Fermi velocity and density of states near the Fermi level of crystals that contain tantalum

Using GPAW and r2SCAN, the Fermi velocity and density of states near the Fermi level were calculated for 9 crystals that contain tantalum, as listed in the table below. All calculations start from structures that had already been relaxed with PBEsol. Unlike the other columns, the mean atomic mass is not computed but simply read off from the formula.

```
crystal	structure	mean Fermi velocity (×10⁵ m/s)	mean atomic mass (u)	DOS within 0.2 eV of the Fermi level (states/eV per atom)
TaGaNi2	Heusler	4.0	92.0	0.5
TiTa2	P-3m1	3.3	136.6	1.5
TaSF2	P4/mmm	5.1	62.8	0.5
TaC	zinc blende	7.6	96.5	0.3
HfTaN2	P-3m1	5.0	96.9	0.4
TaAlCo2	P4/mmm	4.0	81.4	0.6
Ta2B	CdI2 type	4.2	124.2	0.7
TaMoC2	Pmm2	3.8	75.2	0.6
TaMo2	I4/mmm	8.3	124.3	0.4
```

Crystals with a higher density of states near the Fermi level mostly have a lower Fermi velocity. Ta2B does not fit this tendency. Its density of states near the Fermi level is higher than that of TaGaNi2 (0.7 states/eV per atom against 0.5 states/eV per atom), yet its Fermi velocity is higher (4.2 ×10⁵ m/s against 4.0 ×10⁵ m/s). Looking at the Fermi velocity, TiTa2 is at the low end of the table with 3.3 ×10⁵ m/s and TaMo2 at the high end with 8.3 ×10⁵ m/s.